We start from a table of 13 crystals that contain aluminium. The columns give the longitudinal speed of sound and elastic constant C12, which were obtained from SevenNet-0 calculations run in SevenNet.

```
crystal                    longitudinal speed of sound (km/s)  C12 (GPa)
AlGa2Sb3 (P3m1)                                         3.678      33.16
AlGa3Cd4As4S4 (R3m)                                     3.969      34.56
AlGa2SbP2 (P3m1)                                        4.830      47.35
ZnAl3 (P6_3/mmc)                                        4.725      61.28
LaAl3Hg (I4mm)                                          3.781      62.35
Al2Tl2SO3 (R-3m)                                        4.213      71.22
ScAlIn2O4 (P-3m1)                                       5.106      86.02
Al3NiCu (P3m1)                                          6.065     108.26
Sc4AlN5 (I4/mmm)                                        9.174     118.22
Sc2AlBiO6 (R3)                                          6.362     127.37
AlInO3 (cubic perovskite)                               6.747     148.14
Al2Co (CdI2 type)                                       6.819     151.94
AlFeCo2 (Heusler)                                       6.096     163.36
```

Reading down the longitudinal speed of sound column, Sc4AlN5 has the highest value at 9.174 km/s, and AlGa2Sb3 has the lowest at 3.678 km/s. Comparing the columns, crystals with a higher elastic constant C12 mostly have a higher longitudinal speed of sound as well. A departure from this is found for AlFeCo2 and Sc4AlN5. Although the elastic constant C12 of AlFeCo2 is higher (163.36 GPa versus 118.22 GPa), its longitudinal speed of sound is lower (6.096 km/s versus 9.174 km/s). Among the crystals, 3 contain scandium. Their longitudinal speed of sound averages 6.881 km/s, and that of the other crystals averages 5.092 km/s.